Mean nearest-neighbour distance and refractive index of crystals that contain tin

Calculated mean nearest-neighbour distance and refractive index of 7 crystals that contain tin are given below. Method: r2SCAN+D3(BJ)-ATM. Program: unnamed code.

```
crystal            mean nearest-neighbour distance (Å)  long-wavelength refractive index
SnS2 (P4_2/nmc)                                  2.415                               2.4
Ge3SnS8 (I-42m)                                  2.251                               2.4
HfSnO4 (F-43m)                                   1.925                               1.5
TiSnO4 (I4_1md)                                  1.968                               2.3
Sr2SnO4 (Cmce)                                   2.149                               1.9
SnO2 (I-42d)                                     1.943                               1.7
Sr2HfSnO6 (Fm-3m)                                2.204                               2.0
```

The mean nearest-neighbour distance of SnS2, 2.415 Å, is the largest in the table. That of HfSnO4, 1.925 Å, is the smallest. Mean nearest-neighbour distance and refractive index tend to rise together: where mean nearest-neighbour distance is larger, refractive index is mostly higher. Sr2SnO4 and TiSnO4 depart from this. The mean nearest-neighbour distance of Sr2SnO4 is larger (2.149 Å against 1.968 Å), but its refractive index is lower (1.9 against 2.3).